## The minimum optical phonon frequency, maximum zone-centre phonon frequency without LO shift, formation energy and mean nearest-neighbour distance of crystals of space group P-6m2 from calculation

Below are the minimum optical phonon frequency, maximum zone-centre phonon frequency without LO shift, formation energy and mean nearest-neighbour distance of 12 crystals of space group P-6m2, obtained from optB88-vdW calculations in CP2K 2026.2.

<table>
<tr><th>crystal</th><th>min. optical phonon at Γ (cm⁻¹)</th><th>max. phonon at Γ, no LO shift (cm⁻¹)</th><th>formation energy (eV/atom)</th><th>mean nearest-neighbour distance (Å)</th></tr>
<tr><td>WSn3Te8</td><td>-30</td><td>174</td><td>0.096</td><td>3.036</td></tr>
<tr><td>InPbAsI2</td><td>-107</td><td>238</td><td>-0.450</td><td>3.026</td></tr>
<tr><td>WMoTe2Se2</td><td>20</td><td>280</td><td>-0.333</td><td>2.663</td></tr>
<tr><td>ScPbAsI2</td><td>-93</td><td>289</td><td>-0.708</td><td>3.020</td></tr>
<tr><td>NbSnS4</td><td>-59</td><td>364</td><td>-0.701</td><td>2.573</td></tr>
<tr><td>Al6CuIr</td><td>-68</td><td>379</td><td>-0.294</td><td>2.515</td></tr>
<tr><td>TaSnS4</td><td>-57</td><td>381</td><td>-0.703</td><td>2.565</td></tr>
<tr><td>ReSnS4</td><td>19</td><td>390</td><td>-0.256</td><td>2.531</td></tr>
<tr><td>TaReS4</td><td>29</td><td>392</td><td>-0.940</td><td>2.441</td></tr>
<tr><td>WSnS4</td><td>-26</td><td>399</td><td>-0.499</td><td>2.531</td></tr>
<tr><td>MoSnS4</td><td>-35</td><td>409</td><td>-0.529</td><td>2.535</td></tr>
<tr><td>TaNbC2</td><td>149</td><td>730</td><td>-0.608</td><td>2.240</td></tr>
</table>

The smallest mean nearest-neighbour distance, 2.240 Å, belongs to TaNbC2, and the largest, 3.036 Å, to WSn3Te8. The mean nearest-neighbour distance broadly decreases as the maximum zone-centre phonon frequency without LO shift increases across the table. MoSnS4 is an exception: its maximum zone-centre phonon frequency without LO shift is higher than that of Al6CuIr (409 cm⁻¹ against 379 cm⁻¹), yet its mean nearest-neighbour distance is larger (2.535 Å against 2.515 Å).

A negative number among the tabulated phonon frequencies stands for an imaginary mode. Such a mode signals that this form of the structure is not stable.